Below are 14 crystals with the rock-salt structure that contain sulfur. Their density and lattice parameter a come from SevenNet-0 calculations carried out in SevenNet. Only the mean atomic mass is taken from the formula. The other values are calculated.

```json
[
  {"crystal": "PbS", "density (g/cm³)": 7.319, "mean atomic mass (u)": 120, "a (Å)": 6.01},
  {"crystal": "SnS", "density (g/cm³)": 5.002, "mean atomic mass (u)": 75, "a (Å)": 5.85},
  {"crystal": "YS", "density (g/cm³)": 4.723, "mean atomic mass (u)": 60, "a (Å)": 5.54},
  {"crystal": "YbS", "density (g/cm³)": 7.484, "mean atomic mass (u)": 103, "a (Å)": 5.67},
  {"crystal": "CdS", "density (g/cm³)": 5.748, "mean atomic mass (u)": 72, "a (Å)": 5.51},
  {"crystal": "TiS", "density (g/cm³)": 4.323, "mean atomic mass (u)": 40, "a (Å)": 4.97},
  {"crystal": "CeS", "density (g/cm³)": 6.215, "mean atomic mass (u)": 86, "a (Å)": 5.69},
  {"crystal": "MnS", "density (g/cm³)": 4.289, "mean atomic mass (u)": 43, "a (Å)": 5.13},
  {"crystal": "LaS", "density (g/cm³)": 5.595, "mean atomic mass (u)": 85, "a (Å)": 5.88},
  {"crystal": "ZrS", "density (g/cm³)": 5.661, "mean atomic mass (u)": 62, "a (Å)": 5.25},
  {"crystal": "CoS", "density (g/cm³)": 5.904, "mean atomic mass (u)": 45, "a (Å)": 4.68},
  {"crystal": "BaS", "density (g/cm³)": 4.170, "mean atomic mass (u)": 85, "a (Å)": 6.46},
  {"crystal": "ZnS", "density (g/cm³)": 4.846, "mean atomic mass (u)": 49, "a (Å)": 5.11},
  {"crystal": "GeS", "density (g/cm³)": 4.300, "mean atomic mass (u)": 52, "a (Å)": 5.45}
]
```

Comparing any two crystals, the one with the larger lattice parameter a usually has the higher mean atomic mass too. The tendency does not hold for LaS and YbS. Although LaS has the larger lattice parameter a, 5.88 Å compared with 5.67 Å, its mean atomic mass of 85 u is lower than the 103 u of YbS.